# Computed defect formation energy and density of states near the Fermi level for copper vacancies

Using r2SCAN in GPAW, defect formation energy and density of states near the Fermi level were calculated for 7 copper vacancies, and the table gives the results.

```
crystal    crystal structure                                                defect  defect formation energy (eV)  DOS within 0.4 eV of the Fermi level (states/eV per atom)
MgAl2Cu                 Cmcm                          Cu vacancy, cell of 31 atoms                         1.341                                                       0.26
AlCoCu                  P3m1                          Cu vacancy, cell of 26 atoms                         1.296                                                       0.53
TiNbAl5Cu             P4/mmm                          Cu vacancy, cell of 31 atoms                         1.160                                                       0.63
Cu3Ag             Cu3Au type                          Cu vacancy, cell of 31 atoms                         0.902                                                       0.29
Hf2Cu                 I4/mmm                          Cu vacancy, cell of 26 atoms                         0.843                                                       0.55
AlCu3                   Pmmm  Cu vacancy (next to 4 Al and 8 Cu), cell of 31 atoms                         0.737                                                       0.28
Al2Cu                 I4/mcm                          Cu vacancy, cell of 23 atoms                         0.643                                                       0.34
```

No clear link between the defect formation energy and the density of states near the Fermi level can be seen here. The Cu vacancy in TiNbAl5Cu shows the highest density of states near the Fermi level here (0.63 states/eV per atom), the Cu vacancy in MgAl2Cu the lowest (0.26 states/eV per atom). Neutral defects only: the energies assume that atoms are exchanged with the pure elements.